Calculated electron affinity and band gap for films with (11-20) faces

Below are electron affinity and band gap of 7 films with (11-20) faces. All values come from PBEsol calculations run in CP2K. Before these runs, all structures were relaxed using LDA.

```
crystal           crystal structure   film  electron affinity (eV)  band gap (eV)
InBP2(11-20)                    R3m  5.4 Å                    4.09          0.220
YScAlN3(11-20)                 P3m1  7.9 Å                    2.54          0.629
Pb3TeSeS(11-20)                P3m1  8.6 Å                    3.64          0.948
InGaZnO4(11-20)                 R3m  4.9 Å                    4.64          1.122
Al3GaAsP3(11-20)                R3m  7.8 Å                    4.35          1.166
LiNbO3(11-20)                   R3c  7.6 Å                    4.62          2.682
Sr2CaF6(11-20)                P-3m1  7.9 Å                    0.66          5.914
```

This table shows no consistent relation between the band gap and the electron affinity.